I ran MACE-MPA-0 calculations in MACE 0.3.16 for 9 crystals that contain oxygen, and the table collects their elastic constant C12 and density.

```json
[
  {"crystal": "In2O3", "structure": "R-3c", "C12 (GPa)": 131, "density (g/cm³)": 6.97},
  {"crystal": "Lu2Zr2O7", "structure": "Fd-3m", "C12 (GPa)": 92, "density (g/cm³)": 7.49},
  {"crystal": "Sc2ZnGeO6", "structure": "P-6m2", "C12 (GPa)": 146, "density (g/cm³)": 4.59},
  {"crystal": "V2O3", "structure": "R-3c", "C12 (GPa)": 168, "density (g/cm³)": 4.67},
  {"crystal": "La4Zr3O12", "structure": "R-3", "C12 (GPa)": 133, "density (g/cm³)": 6.33},
  {"crystal": "NaTe2O6", "structure": "Fd-3m", "C12 (GPa)": 55, "density (g/cm³)": 4.30},
  {"crystal": "ZnO", "structure": "rock salt", "C12 (GPa)": 153, "density (g/cm³)": 6.64},
  {"crystal": "NaLuO2", "structure": "I4_1/amd", "C12 (GPa)": 99, "density (g/cm³)": 7.34},
  {"crystal": "MgO", "structure": "wurtzite", "C12 (GPa)": 101, "density (g/cm³)": 2.76}
]
```

Of all entries, Lu2Zr2O7 has the highest density, at 7.49 g/cm³, and MgO has the lowest, at 2.76 g/cm³. I looked for a link between density and elastic constant C12 here and did not find a clear one.